This entry collects 9 crystals that contain lithium. For each one, the formation energy, effective electron mass, band gap and mean nearest-neighbour distance were calculated with WC, and the runs were done in SIESTA. The band gaps here come from WC, which usually underestimates them relative to experiment. Calculations of this kind do not tell whether all of these crystals can be made, and some of them exist only on paper.

| crystal | structure | formation energy (eV/atom) | electron mass (mₑ) | band gap (eV) | mean nearest-neighbour distance (Å) |
|---|---|---|---|---|---|
| Na5LiS6 | Amm2 | -0.9834 | 0.3 | 0.466 | 2.5058 |
| NaLiS2 | P6_3/mmc | -0.9821 | 0.4 | 0.842 | 2.4524 |
| NaLiBi2O6 | R3 | -1.2332 | 0.3 | 0.879 | 2.1589 |
| Li2Mg2CS | P4mm | -0.3150 | 0.2 | 1.035 | 2.2162 |
| LiBiO2 | R-3m | -1.4000 | 0.3 | 1.112 | 2.3667 |
| Li2AgF3 | P6_3/mcm | -2.3077 | 0.7 | 1.632 | 2.0950 |
| Li3AlGa2SO5 | P1 | -2.0474 | 0.4 | 2.938 | 1.9904 |
| Li2TaNbO6 | C2 | -2.7898 | 1.7 | 3.639 | 1.9848 |
| NaLiTa2O6 | R3 | -2.8565 | 2.4 | 4.525 | 1.9816 |

The mean nearest-neighbour distance mostly runs against the band gap. Crystals whose band gap is larger generally show a smaller mean nearest-neighbour distance. Compare LiBiO2 with NaLiBi2O6. The band gap is 1.112 eV for LiBiO2 and 0.879 eV for NaLiBi2O6, so LiBiO2 has the larger band gap. Even so, its mean nearest-neighbour distance is larger: 2.3667 Å against 2.1589 Å. Of all entries, Na5LiS6 has the largest mean nearest-neighbour distance (2.5058 Å) and NaLiTa2O6 has the smallest mean nearest-neighbour distance (1.9816 Å).